## Transverse speed of sound and elastic constant C13 of crystals that contain lithium

We worked through 9 crystals that contain lithium in UPET 0.3.1, computing the transverse speed of sound and elastic constant C13 of each with PET-MAD-S 1.6, and the results went into the table below.

```
crystal	structure	transverse speed of sound (km/s)	C13 (GPa)
LiHfGe	I4/mmm	2.70	28.96
LiBiCl6	R-3	1.71	10.34
Li4AgCl5	I4/mmm	2.45	25.00
Li5AgCl6	P-3m1	2.66	22.48
Li4BrN	R-3m	3.46	13.05
LiNbO3	R3c	3.67	63.36
Li8GeO6	P6_3cm	4.57	46.43
LiSn2As2	R-3m	1.84	17.11
Li2NbBiO6	R3	3.64	81.71
```

For transverse speed of sound, the range ran from 1.71 km/s for LiBiCl6 up to 4.57 km/s for Li8GeO6. Crystals whose transverse speed of sound was higher usually had an elastic constant C13 that was higher as well, with some exceptions. Take Li4BrN and Li4AgCl5. Li4BrN had a higher transverse speed of sound (3.46 km/s vs. 2.45 km/s) but a lower elastic constant C13 (13.05 GPa vs. 25.00 GPa), which went against the trend. When we split the table, the 3 crystals that contain oxygen averaged a transverse speed of sound of 3.96 km/s and the rest one of 2.47 km/s.